All values of surface energy and mean nearest-neighbour distance in the table refer to 11 films that contain iodine and were computed with UPET at the PET-OMAD-S level.

| crystal | crystal structure | film | surface energy (J/m²) | mean nearest-neighbour distance (Å) |
|---|---|---|---|---|
| Cu2IN(100) | I-4m2 | 7.1 Å | 0.316 | 1.9883 |
| Li3ICl2(110) | I4/mmm | 5.5 Å | 0.047 | 2.4936 |
| CuTe2I(100) | P2_1/c | 7.9 Å | 0.495 | 2.5487 |
| Hg2AsI(11-20) | R3m | 6.7 Å | 0.089 | 2.5913 |
| PtI2(110) | P2_1/c | 10.3 Å | 0.214 | 2.6012 |
| LiI(110) | rock salt | 4.3 Å | 0.156 | 2.6791 |
| La2Al2I(11-20) | P6_3/mmc | 4.4 Å | 0.770 | 2.9312 |
| CsI3(010) | Pnma | 13.6 Å | 0.050 | 3.1265 |
| InI(001) | Cmcm | 11.7 Å | 0.185 | 3.2001 |
| Rb3I2Br(110) | P4/mmm | 12.1 Å | 0.127 | 3.5773 |
| CsI(110) | CsCl type | 19.1 Å | 0.109 | 3.8653 |

The surface energy ranges from 0.047 J/m² for Li3ICl2(110) to 0.770 J/m² for La2Al2I(11-20). The surface energy does not follow the mean nearest-neighbour distance in any evident way across this set.